### Crystals that contain molybdenum: Drude plasma energy and bulk modulus

The following table holds 10 crystals that contain molybdenum. For each of them the Drude plasma energy and bulk modulus were calculated with PBEsol, and the program used was VASP 6.6.1.

```
crystal      structure  Drude plasma energy (eV)  bulk modulus (GPa)
Ti3Cu2Mo         P-3m1                       3.8               157.3
MoGe           WC type                       3.5               196.1
TaVMoP3           P3m1                       3.4               212.1
CoMoSi    half-Heusler                       3.6               220.1
Ta2Mo             Fmmm                       7.9               227.9
IrMoSi    half-Heusler                       4.9               237.1
MoP            WC type                       5.6               238.1
Ta2VMo3         P4/mmm                       7.7               245.2
TaCo2Mo           Cmmm                       6.3               261.6
WMo2            I4/mmm                       8.2               296.1
```

Of all the crystals in the table, WMo2 has the highest Drude plasma energy, 8.2 eV, and TaVMoP3 the lowest, 3.4 eV. Crystals with a higher Drude plasma energy mostly have a higher bulk modulus as well. One exception: Ti3Cu2Mo has a higher Drude plasma energy than TaVMoP3 (3.8 eV against 3.4 eV), while its bulk modulus is lower (157.3 GPa against 212.1 GPa).